**Density, lattice parameter c and mean nearest-neighbour distance for a set of crystals with the rutile structure**

We calculate the density, lattice parameter c and mean nearest-neighbour distance of 6 crystals with the rutile structure. We use revPBE+D3(BJ) and run the calculations in CP2K 2026.2. The table below shows the results. The column of mean atomic mass needs no calculation. The formula determines it.

```
crystal,density (g/cm³),c (Å),mean nearest-neighbour distance (Å),mean atomic mass (u)
SiO2,4.25,2.68,1.77,20
MgF2,2.99,3.15,2.01,21
ZnF2,4.71,3.20,2.04,34
SnO2,6.66,3.27,2.08,50
SiS2,3.10,3.34,2.23,31
SiSe2,5.05,3.61,2.42,62
```

Every step up in lattice parameter c is also a step up in mean nearest-neighbour distance. The two orders agree for all crystals.